### Computed effective electron mass, effective hole mass, volume per atom and formation energy for crystals of space group Imm2

The following table contains the effective electron mass, effective hole mass, volume per atom and formation energy of 11 crystals of space group Imm2. These values were obtained by calculation with PBEsol, run in VASP.

| crystal | electron mass (mₑ) | hole mass (mₑ) | volume per atom (Å³) | formation energy (eV/atom) |
|---|---|---|---|---|
| LaScAl2O6 | 1.595 | 1.1 | 10.21 | -3.350 |
| Si3SnO8 | 0.367 | 1.3 | 8.94 | -2.449 |
| Mg4H3F5 | 0.637 | 1.5 | 10.65 | -2.290 |
| BaSn2PbO6 | 0.522 | 2.3 | 13.87 | -1.901 |
| Zr3Sn3N8 | 0.234 | 0.7 | 13.40 | -0.739 |
| Mg6Zn2Te7Se | 0.267 | 0.5 | 25.10 | -0.683 |
| BeCd4Te3Se2 | 0.083 | 0.2 | 29.21 | -0.410 |
| Al2GaSbP2 | 0.163 | 0.2 | 22.96 | -0.331 |
| Al4BAs5 | 0.312 | 0.2 | 20.88 | -0.258 |
| Al2InSbAs2 | 0.061 | 0.1 | 26.44 | -0.247 |
| GaIn4P5 | 0.058 | 0.1 | 24.25 | -0.232 |

The highest formation energy in the table was that of GaIn4P5 (-0.232 eV/atom), and the lowest was that of LaScAl2O6 (-3.350 eV/atom). The table showed a tendency for the effective hole mass to be smaller in crystals where the formation energy was higher. This tendency did not hold for BaSn2PbO6 and LaScAl2O6. Although BaSn2PbO6 had the higher formation energy (-1.901 eV/atom against -3.350 eV/atom), its effective hole mass of 2.3 mₑ was larger than the 1.1 mₑ of LaScAl2O6. A mean formation energy of -2.567 eV/atom was found for the 3 crystals that contain oxygen, against -0.649 eV/atom for the rest.